Maximum atomic spin moment and distance to the site's neighbours for point defects in crystals that contain bromine

For 6 point defects in crystals that contain bromine we ran LDA calculations in VASP. The table shows the resulting maximum atomic spin moment and distance to the site's neighbours.

| crystal | crystal structure | defect | max. spin moment of an atom (μB) | mean distance to neighbours (Å) |
|---|---|---|---|---|
| K2BrCl | R-3m | 14.3% Se | 0.47 | 3.1910 |
| RbBr | P4/mmm | 25% Se, +1% biaxial strain in the (001) plane | 0.47 | 3.4480 |
| RbKIBr | R3m | S-doped, cell of 28 atoms | 0.45 | 3.2501 |
| K2PtBr6 | Fm-3m | Se-doped, cell of 36 atoms | 0.44 | 2.4325 |
| Mg4I3Br5 | – | 11.1% S, sheet | 0.37 | 2.4483 |
| Na4Br2O | I4/mmm | P-doped, cell of 35 atoms | 0.33 | 2.5697 |

The largest distance to the site's neighbours in the table belongs to RbBr with 25% Se (3.4480 Å). The smallest distance to the site's neighbours belongs to Se-doped K2PtBr6 (2.4325 Å). Crystals with a larger distance to the site's neighbours tend to have a larger maximum atomic spin moment as well, though not in every case. An example that breaks the pattern: P-doped Na4Br2O (distance to the site's neighbours 2.5697 Å, maximum atomic spin moment 0.33 μB) and Se-doped K2PtBr6 (distance to the site's neighbours 2.4325 Å, maximum atomic spin moment 0.44 μB). Although the distance to the site's neighbours of P-doped Na4Br2O is larger, its maximum atomic spin moment is smaller.